## Computed maximum atomic spin moment and degree of spin polarisation near the Fermi level for crystals of three elements

The table lists the maximum atomic spin moment and degree of spin polarisation near the Fermi level of 15 crystals of three elements, calculated with PBEsol in VASP.

| crystal | max. spin moment of an atom (μB) | degree of spin polarisation (%) |
|---|---|---|
| MnCrF4 (Cmmm) | 4.5 | 100.00 |
| CuSnO3 (C2/m) | 0.6 | 99.63 |
| MnPtP (half-Heusler) | 3.7 | 99.24 |
| TiGaFe2 (Heusler) | 0.6 | 78.33 |
| ErAg4Re (F-43m) | 2.5 | 70.95 |
| CoNi2Cu (C2/m) | 1.7 | 67.75 |
| HoFe2Sn2 (I4/mmm) | 3.6 | 58.37 |
| CeMgPd (P-62m) | 0.6 | 56.84 |
| Zn2CuO3 (Imm2) | 0.5 | 54.18 |
| Fe4SbAs (P4mm) | 2.5 | 49.07 |
| Al2Co3Rh3 (P-6m2) | 1.4 | 40.35 |
| MnCrB8 (C2/m) | 0.5 | 31.28 |
| NiBiO3 (Imma) | 0.3 | 11.08 |
| CrCo3Si4 (R3) | 0.2 | 6.48 |
| Ti3TaN4 (Pmm2) | 0.4 | 5.85 |

Maximum atomic spin moment and degree of spin polarisation near the Fermi level are positively correlated in this set: crystals whose maximum atomic spin moment is larger mostly have a higher degree of spin polarisation near the Fermi level. This does not apply to every pair. HoFe2Sn2 has a larger maximum atomic spin moment than CuSnO3 (3.6 μB and 0.6 μB) and nevertheless a lower degree of spin polarisation near the Fermi level (58.37 % and 99.63 %). Among these crystals, MnCrF4 has the highest degree of spin polarisation near the Fermi level (100.00 %) and Ti3TaN4 the lowest degree of spin polarisation near the Fermi level (5.85 %).